**Crystals of three elements and their minimum direct gap and effective hole mass**

The minimum direct gap and effective hole mass of 16 crystals of three elements were calculated with PBE in CP2K, and the results are collected in the following table.

| crystal | minimum direct gap (eV) | hole mass (mₑ) |
|---|---|---|
| HfS2O6 (Pa-3) | 3.893 | 2.729 |
| BaZr2O5 (C2/m) | 3.397 | 3.856 |
| TiZnO3 (R-3) | 3.087 | 1.459 |
| Zr2Pb3O7 (I4/mmm) | 2.035 | 0.563 |
| Si2P2O (Cmc2_1) | 1.754 | 0.867 |
| GaBiO3 (C2/m) | 1.739 | 0.761 |
| Ga2BP3 (Cc) | 1.595 | 0.282 |
| Ti2Sn3O10 (P4_2/mnm) | 1.595 | 1.762 |
| MgZn3Se4 (I-42m) | 1.377 | 0.271 |
| InOF (Fddd) | 1.260 | 0.722 |
| Mg3Zn4O7 (R3m) | 1.101 | 0.742 |
| Zn5TeS4 (I-4m2) | 1.042 | 0.471 |
| MgPbSe2 (R-3m) | 0.912 | 0.275 |
| Zn4HgS5 (R3m) | 0.822 | 0.455 |
| Lu2CdSe4 (spinel) | 0.631 | 0.289 |
| Sc7InN8 (P2/m) | 0.403 | 0.436 |

The effective hole mass ranges from 0.271 mₑ for MgZn3Se4 to 3.856 mₑ for BaZr2O5. Minimum direct gap and effective hole mass are positively correlated in this set: crystals whose minimum direct gap is larger mostly have a larger effective hole mass.

One exception concerns MgZn3Se4 and Zn4HgS5. The minimum direct gap is larger for MgZn3Se4 (1.377 eV) than for Zn4HgS5 (0.822 eV), whereas the effective hole mass is smaller for MgZn3Se4 (0.271 mₑ) than for Zn4HgS5 (0.455 mₑ). The tendency is also not followed by Ga2BP3 relative to Zn5TeS4. The minimum direct gap is larger for Ga2BP3 (1.595 eV) than for Zn5TeS4 (1.042 eV), whereas the effective hole mass is smaller for Ga2BP3 (0.282 mₑ) than for Zn5TeS4 (0.471 mₑ). The 9 crystals that contain oxygen have a mean effective hole mass of 1.496 mₑ, compared with 0.354 mₑ for the others.